The maximum atomic spin moments of 19 crystals that contain oxygen were calculated with r2SCAN in VASP and are tabulated below. Before these calculations, the structures were relaxed with PBE+U. The mean atomic mass follows directly from the composition and is not a result of the calculations.

```
crystal             max. spin moment of an atom (μB)  mean atomic mass (u)
Zr2MnO5 (Cmcm)                                  4.54                    40
La3ZrCo5O14 (P1)                                2.94                    45
BaSrV4O8 (P2_1)                                 1.88                    40
Sr2MnSbO6 (I4/mmm)                              3.70                    45
BaCaV2O7 (Immm)                                 0.00                    36
Y4Ni3O10 (I4/mmm)                               1.27                    41
RbVAlO4 (Cm)                                    0.89                    32
Cr3Hg2O8 (P4bm)                                 1.24                    53
Nb2Co2NiO8 (C2/c)                               2.66                    38
V2In2Tl2O7 (P-3m1)                              0.00                    66
Mn3Co4AgO12 (Im-3)                              3.75                    35
KBaCoO3 (Cmce)                                  2.79                    47
NaFe5O8 (R-3m)                                  4.03                    31
VFeCuO4 (C222_1)                                3.61                    33
Cs2KCoO3 (P2_1/c)                               2.86                    59
Na3Mn2FeO6 (P-1)                                4.09                    28
SrVNi3O8 (R-3m)                                 0.90                    34
Na7Cr5O12 (C2/m)                                2.92                    26
VFeBi2O6 (C2/c)                                 3.64                    62
```

The mean maximum atomic spin moment is 4.02 μB for the 4 crystals that contain manganese and 2.11 μB for the remainder. The maximum atomic spin moment of these crystals shows no clear dependence on their mean atomic mass.